Crystals of 5 elements: band gap and effective electron mass from calculation

Using VASP at the rSCAN level, the band gap and effective electron mass were worked out for 7 crystals of 5 elements, as the table shows. Before these calculations, the crystal structures had been relaxed with PBE. The mean atomic mass in the table was not a result of the calculations. It followed directly from the chemical formula.

```
crystal              mean atomic mass (u)  band gap (eV)  electron mass (mₑ)
ZnCdSiGeO6 (R3)                      37.4          2.785                0.26
SiGe3SnPbN8 (Pm)                     48.9          0.920                0.24
MgIn2Cd2SiO8 (Cm)                    45.3          1.505                0.25
BaSr2Ti2SnO9 (P3m1)                  44.7          2.784                1.35
Mg2In2CdSiO8 (Cm)                    39.1          1.836                0.29
ZrSiGe3SnN8 (Pm)                     40.6          1.795                0.30
BaSrTiSnO6 (Pmmm)                    48.8          2.838                0.39
```

The effective electron mass and the band gap tended to go up together in this table. One exception was ZrSiGe3SnN8 compared with ZnCdSiGeO6. Its effective electron mass was larger, at 0.30 mₑ versus 0.26 mₑ, but its band gap, at 1.795 eV, was smaller than the 2.785 eV of ZnCdSiGeO6.